Crystals that contain indium compared by Young's modulus and maximum zone-centre phonon frequency without LO shift

For 13 crystals that contain indium, the table gives Young's modulus and maximum zone-centre phonon frequency without LO shift. Everything in it was computed with SevenNet-0 in SevenNet 0.13.0.

| crystal | structure | Young's modulus (GPa) | max. phonon at Γ, no LO shift (cm⁻¹) |
|---|---|---|---|
| In2Se2S | Cm | 25 | 265 |
| In3Sb2P | Imm2 | 34 | 276 |
| AlGaIn2Se6 | Cm | 39 | 276 |
| Al3In3Sb4As2 | Cm | 42 | 277 |
| InBP2 | P-4m2 | 42 | 606 |
| In6AsP5 | C222 | 71 | 321 |
| AlIn4AsP4 | Cm | 72 | 387 |
| InCuW2O8 | P2 | 91 | 802 |
| ScAlIn2O4 | P-3m1 | 93 | 569 |
| ScZnInO4 | R3m | 131 | 585 |
| InFeO3 | R32 | 154 | 581 |
| La2Sc4GaInN8 | Cmmm | 188 | 657 |
| Zr3InN4 | Pm-3m | 235 | 389 |

Broadly, the crystals with a higher maximum zone-centre phonon frequency without LO shift are the ones with a higher Young's modulus, though there are exceptions. It doesn't hold for InCuW2O8 and Zr3InN4. With 802 cm⁻¹ against 389 cm⁻¹, InCuW2O8 has the higher maximum zone-centre phonon frequency without LO shift of the two, yet its Young's modulus (91 GPa) is lower than that of Zr3InN4 (235 GPa).